For 7 antimony-doped crystals that contain sulfur, the table gives the change in volume per atom and distance to the site's neighbours. The values come from calculations with PBEsol, carried out in GPAW.

```
crystal      crystal structure                      defect  change in volume (%)  mean distance to neighbours (Å)
Cd3Hg3Te4S2                 Pm  Sb-doped, cell of 24 atoms                -0.580                           2.7261
Mn2SeS                    R-3m  Sb-doped, cell of 28 atoms                -0.547                           2.7692
Zn2TeS                     R3m  Sb-doped, cell of 28 atoms                -0.480                           2.5268
TiSn3S8                   R-3m  Sb-doped, cell of 24 atoms                 0.129                           2.5780
HfSnS4                    Imma  Sb-doped, cell of 24 atoms                 0.470                           2.5926
FeCu2SnS4                 Fmm2  Sb-doped, cell of 32 atoms                 0.481                           2.5600
Cd2HgSe2S                 Imm2  Sb-doped, cell of 30 atoms                 1.165                           2.7275
```

The distance to the site's neighbours and the change in volume per atom show no clear relation in this table. For the 3 crystals that contain tin, the mean distance to the site's neighbours is 2.5769 Å. It is 2.6874 Å for all other crystals.